## Computed electron affinity and band gap for films with (0001) faces

We calculated the electron affinity and band gap of 9 films with (0001) faces with LDA, using GPAW, and collected the results in this table.

```
crystal,crystal structure,film,electron affinity (eV),band gap (eV)
Sn(0001),P6_3/mmc,"7.6 Å, H-capped",4.510,0.174
Na3Bi(0001),P6_3/mmc,9.6 Å,2.853,0.178
SiSn(0001),R-3m,"20.6 Å, H-capped",4.134,0.487
Ag3AuS2(0001),R32,8.2 Å,5.198,1.026
Si15As2N18(0001),–,"7 Å, As at the surface",4.337,1.177
MgCd2Sn3O9(0001),–,"15 Å, Mg at the surface",4.719,1.680
Ga2O3(0001),R-3c,9.0 Å,4.517,2.885
MgSnO3(0001),R-3,18.6 Å,3.306,3.009
Al2O3(0001),R-3c,8.6 Å,1.938,4.768
```

At 5.198 eV, the electron affinity of Ag3AuS2(0001) is the largest electron affinity here. The smallest electron affinity is that of Al2O3(0001), at 1.938 eV. The electron affinity doesn't follow the band gap in any obvious pattern across this table.